# Crystals that contain oxygen: volume per atom, density and band gap

For 13 crystals that contain oxygen we calculated the volume per atom, density and band gap with PBE+U, running SIESTA, and the results are summarised below. Unlike the other columns, the mean atomic mass comes straight from the formula rather than from the calculations.

| crystal | structure | volume per atom (Å³) | mean atomic mass (u) | density (g/cm³) | band gap (eV) |
|---|---|---|---|---|---|
| BaZr2PbO6 | Pmm2 | 15.139 | 62.3 | 6.833 | 3.2 |
| ZrHfO4 | I-4m2 | 14.471 | 55.6 | 6.382 | 3.9 |
| Zr2TiPb3O9 | P3m1 | 14.300 | 66.4 | 7.710 | 2.8 |
| Ba2TiSnO6 | Fm-3m | 14.031 | 53.7 | 6.358 | 2.3 |
| Sr2HfSnO6 | I4/m | 13.979 | 56.8 | 6.752 | 3.6 |
| CrWMo2O12 | P1 | 13.771 | 38.7 | 4.670 | 1.2 |
| ZrHfO4 | Cmmm | 12.956 | 55.6 | 7.128 | 3.5 |
| BaSrTi2O6 | Fm-3m | 12.875 | 41.7 | 5.374 | 2.2 |
| ZrTi3O8 | C222 | 12.741 | 30.2 | 3.940 | 2.6 |
| CuSeO4 | Cmcm | 12.631 | 34.4 | 4.525 | 0.2 |
| Mg2SnO4 | spinel | 11.906 | 33.0 | 4.609 | 1.7 |
| LuVO4 | I4_1/a | 11.755 | 48.3 | 6.825 | 2.7 |
| HfTi3O8 | Imm2 | 11.421 | 37.5 | 5.453 | 2.3 |

In most cases a crystal with a larger band gap also has a higher mean atomic mass. The tendency does not hold for ZrTi3O8 against CrWMo2O12: the band gap is larger for ZrTi3O8 (2.6 eV against 1.2 eV), whereas its mean atomic mass is lower (30.2 u against 38.7 u). Splitting the table, the 4 crystals that contain hafnium give a mean band gap of 3.3 eV, the remainder 2.1 eV. ZrHfO4 (I-4m2) has the largest band gap in the table (3.9 eV), and CuSeO4 the smallest band gap (0.2 eV).